## Outward shift of the neighbours, gap between filled and empty levels and maximum atomic spin moment for fluorine vacancies in crystals that contain fluorine

We calculated the outward shift of the neighbours, gap between filled and empty levels and maximum atomic spin moment of 7 fluorine vacancies in crystals that contain fluorine. The method was r2SCAN, and the program was VASP 6.6.1. The results are in the table.

| crystal | crystal structure | defect | mean outward shift of neighbours (Å) | gap between filled and empty levels (eV) | max. spin moment of an atom (μB) |
|---|---|---|---|---|---|
| BaLiF3 | cubic perovskite | F vacancy, cell of 39 atoms | 0.07 | 1.02 | 0.026 |
| BaClF | P4/nmm | F vacancy, cell of 23 atoms | 0.02 | 0.91 | 0.031 |
| AlF3 | ReO3 type | F vacancy, cell of 31 atoms | -0.03 | 1.85 | 0.076 |
| K2NaAlF6 | Fm-3m | F vacancy, cell of 39 atoms | -0.01 | 1.58 | 0.090 |
| PbF2 | Pnma | F vacancy (4-fold site), cell of 23 atoms | -0.06 | 0.42 | 0.126 |
| K2GeF6 | P-3m1 | F vacancy, cell of 26 atoms | -0.09 | 1.57 | 0.344 |
| AgAuF4 | I4/mcm | F vacancy, cell of 23 atoms | -0.06 | 0.42 | 0.483 |

Maximum atomic spin moment and outward shift of the neighbours tended to move in opposite directions. A larger maximum atomic spin moment usually came with a smaller outward shift of the neighbours. The F vacancy in K2NaAlF6 went against this. Its maximum atomic spin moment was larger than that of the F vacancy in AlF3 (0.090 μB against 0.076 μB). Yet its outward shift of the neighbours was larger: -0.01 Å against -0.03 Å. The F vacancy in BaLiF3 had the largest outward shift of the neighbours in the table, 0.07 Å. The F vacancy in K2GeF6 had the smallest, -0.09 Å.